Here I collect 12 crystals of space group Cmmm together with their volume per atom and formation energy. All values come from my own PBEsol calculations in VASP.

| crystal | volume per atom (Å³) | formation energy (eV/atom) |
|---|---|---|
| AlGe | 17.4 | 0.15 |
| Ge4SeS3 | 19.6 | −0.26 |
| Hg2SnPbS4 | 22.3 | −0.28 |
| ScNi4Pt | 13.2 | −0.39 |
| Co3PtSi8 | 13.2 | −0.57 |
| Al8Ni5Cu2Rh | 12.2 | −0.61 |
| Sc4GaInBi2N8 | 12.5 | −0.70 |
| LaZnPt4 | 17.9 | −0.81 |
| HfCr3N4 | 9.4 | −0.89 |
| NbVSe2O2 | 15.3 | −1.50 |
| MgZnF4 | 11.3 | −2.93 |
| TiSiO4 | 9.1 | −2.93 |

On the whole, crystals with a higher formation energy also have a larger volume per atom, though the rule is not strict. I would point to Al8Ni5Cu2Rh and NbVSe2O2 as a case that goes against this. Although Al8Ni5Cu2Rh has the higher formation energy (−0.61 eV/atom, compared with −1.50 eV/atom), its volume per atom (12.2 Å³) is smaller than that of NbVSe2O2 (15.3 Å³). At one end of the range in volume per atom stands Hg2SnPbS4 with 22.3 Å³, at the other TiSiO4 with 9.1 Å³.